### Results for films with (001) faces: ionisation energy and minimum direct gap

Here you will find 11 films with (001) faces together with their ionisation energy and minimum direct gap. Every value comes from an RPBE calculation run in VASP 6.6.1. Before these calculations, the crystal structures had been relaxed with PBE.

| crystal | crystal structure | film | ionisation energy (eV) | minimum direct gap (eV) |
|---|---|---|---|---|
| KClO4(001) | – | 7 Å, O at the surface | 7.346 | 5.5 |
| BiAsO4(001) | I4_1/a | 5.9 Å | 7.165 | 2.8 |
| SrMoO4(001) | I4_1/a | 12.2 Å | 7.045 | 3.7 |
| Ge(001) | diamond | 17.3 Å, H-capped | 4.435 | 0.5 |
| SnF2(001) | P4_12_12 | 10.7 Å | 5.475 | 3.4 |
| PbTe(001) | rock salt | 13.1 Å | 4.543 | 1.2 |
| SrMgO2(001) | Pnma | 17.1 Å | 5.397 | 2.9 |
| SiGeO4(001) | P2/c | 4.7 Å | 7.732 | 3.6 |
| KSClO3(001) | – | 7 Å, S at the surface | 6.000 | 2.2 |
| AgCl(001) | rock salt | 11.2 Å | 5.487 | 2.4 |
| HfTiO4(001) | P2/c | 10.3 Å | 5.936 | 2.2 |

Among the crystals in the table, KClO4(001) has the largest minimum direct gap at 5.5 eV, and Ge(001) has the smallest at 0.5 eV. On the whole, minimum direct gap and ionisation energy rise together here: a larger minimum direct gap usually comes with a higher ionisation energy. An example that goes the other way: the minimum direct gap of SrMgO2(001) (2.9 eV) is larger than that of KSClO3(001) (2.2 eV), and still SrMgO2(001) has a lower ionisation energy, 5.397 eV compared with 6.000 eV. Of the crystals in the table, 7 contain oxygen. Their mean minimum direct gap is 3.3 eV, while the rest average 1.9 eV.